Calculated density of states near the Fermi level and work function for films that contain molybdenum

Below are the density of states near the Fermi level and work function of 9 films that contain molybdenum, all calculated with PBE in SIESTA. The crystal structures were relaxed with PBEsol before these calculations.

| crystal | crystal structure | film | DOS within 0.2 eV of the Fermi level (states/eV per atom) | work function (eV) |
|---|---|---|---|---|
| TiMoN2(10-10) | P-3m1 | 9.8 Å | 0.441 | 3.91 |
| W2MoN3(11-20) | P-6m2 | 7.1 Å | 0.562 | 4.25 |
| HfMoSi(010) | Pnma | 6.9 Å | 0.576 | 3.54 |
| W2Mo(10-10) | CdI2 type | 15.4 Å | 0.586 | 3.84 |
| NiPtMo(100) | Imm2 | 5.4 Å | 0.779 | 4.51 |
| FeMoSi2(001) | P2_1 | 9.4 Å | 0.872 | 3.62 |
| TiMo5(100) | P2/m | 10.9 Å | 0.873 | 3.32 |
| WMo3(010) | Immm | 6.7 Å | 0.959 | 4.36 |
| NiMo(110) | P4/mmm | 7.4 Å | 1.064 | 3.99 |

Of all the crystals here, NiMo(110) has the highest density of states near the Fermi level (1.064 states/eV per atom) and TiMoN2(10-10) the lowest (0.441 states/eV per atom). The density of states near the Fermi level and the work function don't seem to be related in any clear way here.